### Density of states at the Fermi level, work function, mean nearest-neighbour distance and surface energy of films that contain tantalum

With PBEsol in the unnamed code, the density of states at the Fermi level, work function, mean nearest-neighbour distance and surface energy were calculated for 6 films that contain tantalum. The results are listed in the table.

| crystal | crystal structure | film | DOS at the Fermi level (states/eV per atom) | work function (eV) | mean nearest-neighbour distance (Å) | surface energy (J/m²) |
|---|---|---|---|---|---|---|
| ZrTa(010) | Cmmm | 14.3 Å | 1.5 | 4.084 | 2.8544 | 1.772 |
| Ta5Nb(100) | P2/m | 8.5 Å | 1.4 | 3.897 | 2.6904 | 2.936 |
| TiTaSi2(010) | Pmc2_1 | 5.0 Å | 1.0 | 4.491 | 2.4846 | 2.755 |
| ScTaRu2(110) | Heusler | 11.1 Å | 0.8 | 4.334 | 2.6356 | 2.607 |
| TaNbSe8(110) | P422 | 16.7 Å | 0.3 | 4.026 | 2.5032 | 0.182 |
| TaNbN2(11-20) | P-6m2 | 10.3 Å | 0.3 | 4.026 | 2.1152 | 2.887 |

Of these crystals, 3 contain niobium. Their mean density of states at the Fermi level is 0.7 states/eV per atom. For the others, it is 1.1 states/eV per atom. In most cases, a higher density of states at the Fermi level goes with a larger mean nearest-neighbour distance. Exceptions may occur. One exception is TiTaSi2(010) compared with ScTaRu2(110): TiTaSi2(010) has the higher density of states at the Fermi level of the two (1.0 states/eV per atom against 0.8 states/eV per atom), yet its mean nearest-neighbour distance is smaller (2.4846 Å against 2.6356 Å).